For 12 point defects in crystals that contain aluminium I computed the distance to the site's neighbours, change in volume per atom, substitution energy and density of states near the Fermi level using r2SCAN as implemented in VASP 6.6.1. The values are collected below.

| crystal | crystal structure | defect | mean distance to neighbours (Å) | change in volume (%) | substitution energy (eV) | DOS within 0.4 eV of the Fermi level (states/eV per atom) |
|---|---|---|---|---|---|---|
| AlB2 | P6/mmm | Si-doped, cell of 24 atoms | 2.397 | 0.776 | 2.3 | 0.12 |
| AlCo | CsCl type | In-doped, cell of 32 atoms | 2.523 | 2.170 | 2.3 | 0.48 |
| AlPt | P2_13 | Ir-doped, cell of 32 atoms | 2.583 | -0.159 | 0.7 | 0.28 |
| Al2CuPt | P4mm | Ni-doped, cell of 32 atoms | 2.650 | -1.132 | 0.7 | 0.31 |
| Al2Cu | P-3m1 | Fe-doped, cell of 27 atoms | 2.686 | -0.444 | 0.2 | 0.28 |
| AlPtMo6 | Pm-3 | Cu-doped, cell of 32 atoms | 2.754 | -0.690 | 1.4 | 0.64 |
| TiAl6Mo | P4/mmm | Si-doped, cell of 32 atoms | 2.755 | -0.609 | 0.1 | 0.32 |
| MnAl12 | Im-3 | Ge-doped, cell of 26 atoms | 2.775 | 0.211 | 0.5 | 0.28 |
| Al3Cu2 | I4/mmm | Ge-doped, cell of 25 atoms | 2.788 | 0.491 | 0.6 | 0.31 |
| CaAl2 | cubic Laves | Zn-doped, cell of 24 atoms | 2.799 | -0.510 | 0.2 | 0.49 |
| TiNbAl5Cu | P4/mmm | Zr-doped, cell of 32 atoms | 2.917 | 1.770 | 0.0 | 0.64 |
| La3Al11 | Immm | Ge-doped, cell of 28 atoms | 3.102 | 0.160 | 0.2 | 0.37 |

On the whole, the distance to the site's neighbours is smaller where the substitution energy is higher. An exception I find is Ge-doped Al3Cu2, whose substitution energy (0.6 eV) is higher than that of Fe-doped Al2Cu (0.2 eV) while its distance to the site's neighbours (2.788 Å) is larger than that of Fe-doped Al2Cu (2.686 Å). The largest distance to the site's neighbours here belongs to Ge-doped La3Al11, at 3.102 Å. At the other end is Si-doped AlB2, with 2.397 Å.